### Mean nearest-neighbour distance, maximum zone-centre phonon frequency without LO shift, band gap and formation energy for a set of crystals that contain bromine

VASP calculations with PBE gave the mean nearest-neighbour distance, maximum zone-centre phonon frequency without LO shift, band gap and formation energy of the 12 crystals that contain bromine in the table.

| crystal | mean nearest-neighbour distance (Å) | max. phonon at Γ, no LO shift (cm⁻¹) | band gap (eV) | formation energy (eV/atom) |
|---|---|---|---|---|
| TiBrCl (P4/nmm) | 2.79 | 220 | 0.87 | -1.03 |
| Ag2IBr (P4/nmm) | 2.88 | 122 | 0.77 | -0.33 |
| LaSeBr (Pnma) | 3.05 | 165 | 1.59 | -2.00 |
| Na4BrCl3 (I4/mmm) | 2.85 | 182 | 4.71 | -1.78 |
| KTlBr2 (P-3m1) | 3.37 | 117 | 3.24 | -1.37 |
| Cs3BrCl2 (Immm) | 3.54 | 107 | 4.45 | -1.95 |
| Na2Tl2PBr (P4mm) | 2.91 | 233 | 0.27 | -0.45 |
| BeBr2 (P3_121) | 2.20 | 518 | 5.01 | -1.04 |
| Ag2SeBr6 (Fm-3m) | 2.80 | 218 | 0.94 | -0.07 |
| Cd2AsBr (P3m1) | 2.68 | 196 | 0.00 | -0.37 |
| RbBr (CsCl type) | 3.63 | 62 | 3.92 | -1.78 |
| LiCuBrCl (R3m) | 2.39 | 300 | 1.39 | -1.08 |

On the whole, the mean nearest-neighbour distance is smaller for crystals whose maximum zone-centre phonon frequency without LO shift is higher. The tendency fails for Na2Tl2PBr compared with Cd2AsBr. Its maximum zone-centre phonon frequency without LO shift is higher (233 cm⁻¹ against 196 cm⁻¹), but its mean nearest-neighbour distance is larger (2.91 Å against 2.68 Å). Of all entries, RbBr reaches the largest mean nearest-neighbour distance, 3.63 Å, while BeBr2 has the smallest mean nearest-neighbour distance, 2.20 Å.

PBE tends to give band gaps below the measured values.